### Films that contain vanadium: calculated surface energy, work function and density of states near the Fermi level

The following table gives calculated values of surface energy, work function and density of states near the Fermi level for 10 films that contain vanadium. The calculations were carried out in VASP at the PBEsol level.

```
crystal         crystal structure    film  surface energy (J/m²)  work function (eV)  DOS within 0.2 eV of the Fermi level (states/eV per atom)
VNi2(110)                    Immm   8.1 Å                   2.62                4.99                                                      1.215
VNi3(100)                  I4/mmm   7.0 Å                   3.01                4.84                                                      1.214
TiVNiGe(100)               Pmn2_1   4.2 Å                   1.90                4.63                                                      1.198
VAl(11-20)                WC type   6.8 Å                   2.14                4.06                                                      1.071
VCo2MoSi2(100)             Pmn2_1   7.1 Å                   3.30                4.76                                                      1.054
V2PC(11-20)              P6_3/mmc   4.6 Å                   2.82                4.47                                                      0.821
Nb3VN4(11-20)               P-6m2   4.4 Å                   2.77                3.99                                                      0.738
Hf2V2CN3(010)                C2/m   4.6 Å                   2.92                3.74                                                      0.698
TaVN2(11-20)                P-6m2   4.3 Å                   3.33                4.24                                                      0.671
VWGe4(110)                   C2/m  12.2 Å                   1.83                4.87                                                      0.571
```

At the upper end of the surface energy values stands TaVN2(11-20) with 3.33 J/m², and at the lower end stands VWGe4(110) with 1.83 J/m². The values of work function give no useful indication of the surface energy within this set of crystals.